We calculate the minimum direct gap and volume per atom of 12 crystals of space group Cmmm with PBE, using CP2K 2026.2, and collect the results in the table below.

```
crystal,minimum direct gap (eV),volume per atom (Å³)
Na3BiO4,0.51,13.8
La2TaAlO7,0.77,14.7
Si3PbO8,1.42,9.5
TiSi3O8,1.68,8.7
MgHgF4,2.27,14.7
KLiTa2O6,2.28,12.5
HfSn2Pb3O9,2.31,14.3
TaInO4,2.43,12.7
LaTaO4,2.72,15.0
Sr2OF2,3.01,17.9
La2YTaO7,3.54,15.0
CaCdF4,4.48,16.3
```

With 4.48 eV, CaCdF4 tops the table in minimum direct gap, and Na3BiO4 comes last with 0.51 eV. The minimum direct gap mostly increases along with the volume per atom: a larger volume per atom usually comes with a larger minimum direct gap. La2TaAlO7 departs from this trend: its volume per atom is larger than that of KLiTa2O6 (14.7 Å³ against 12.5 Å³), yet its minimum direct gap is smaller (0.77 eV against 2.28 eV). Crystals that contain fluorine, 3 in number, reach a mean minimum direct gap of 3.25 eV, while the others reach 1.96 eV.